Take 15 crystals that contain cobalt. Their minimum optical phonon frequency, shear modulus and bulk modulus were worked out with PET-OMat-S in UPET, and that is what the table shows.

```
crystal        structure  min. optical phonon at Γ (cm⁻¹)  shear modulus (GPa)  bulk modulus (GPa)
Co2P        antifluorite                              292                  112                 220
Fe2CoPtB4             Pm                              126                  106                 263
GaFe2Co3          P4/mmm                              135                   79                 174
FeCo2Ni             C2/m                              119                   73                 175
Fe3Co3Ni2           Pmmm                              136                   65                 164
Al4CoNiRh2        P4/mmm                              142                   58                 175
AlCoCu              Pmmm                              101                   57                 122
NbAlCoNi            Pmmm                              -58                   54                 176
CoCu5AgPt           Pmm2                               88                   46                 147
Fe3Co3Pd              R3                              123                   46                 156
Co2PtRuSi8           R3m                               54                   44                 150
CrCoSb4             Fdd2                               59                   44                  68
CaZrCo10          P6/mmm                               21                   32                 137
CoCu4Ag3            Pmm2                               82                   31                 115
CoCuSb4             Fdd2                               57                   28                  80
```

Co2P comes out with the highest minimum optical phonon frequency in the table, 292 cm⁻¹, while NbAlCoNi has the lowest, -58 cm⁻¹. There is a tendency here: where the shear modulus is higher, the minimum optical phonon frequency is usually higher too. The tendency does not hold for every pair. NbAlCoNi has the higher shear modulus (54 GPa against 31 GPa for CoCu4Ag3), yet its minimum optical phonon frequency of -58 cm⁻¹ is lower than that of CoCu4Ag3, at 82 cm⁻¹.

A quick word on the negative numbers below. They are imaginary phonon frequencies written with a minus sign, and having even one of them means this form of the structure is not stable.